# Calculated band gaps for crystals of space group P1

In this section we compare 11 crystals of space group P1. With revTPSS in VASP 6.6.1, we calculate their band gaps, which the table lists. For the geometry, we rely on a prior relaxation with PBEsol. The column for mean atomic mass needs no calculation, since the formula alone determines it.

```
crystal        mean atomic mass (u)  band gap (eV)
La3Y3TaNbSe14                    94           0.70
Si4Ge6SnPb                       73           0.00
AlGaInAs3                        73           0.78
La3Y3TaNbS14                     64           1.05
ZrHf3O8                          63           4.22
Ta3Al2SiC5                       62           0.00
La3Y3TaNbO14                     54           3.24
Zr3HfO8                          48           4.03
Na6AsPSe4S4                      43           1.21
CrWMo2O12                        39           1.28
La2YScBe4O10                     34           4.42
```

The band gap declines steadily through the series La3Y3TaNbO14 3.24 eV, La3Y3TaNbS14 1.05 eV, La3Y3TaNbSe14 0.70 eV, in which one element moves down its group. As a rule, the table shows a lower mean atomic mass for crystals whose band gap is larger. ZrHf3O8 does not follow this trend. Its band gap is larger than that of Na6AsPSe4S4 (4.22 eV against 1.21 eV), but its mean atomic mass is higher (63 u against 43 u). For the band gap, we find a mean of 3.44 eV among the 5 crystals that contain oxygen and a mean of 0.62 eV among the others.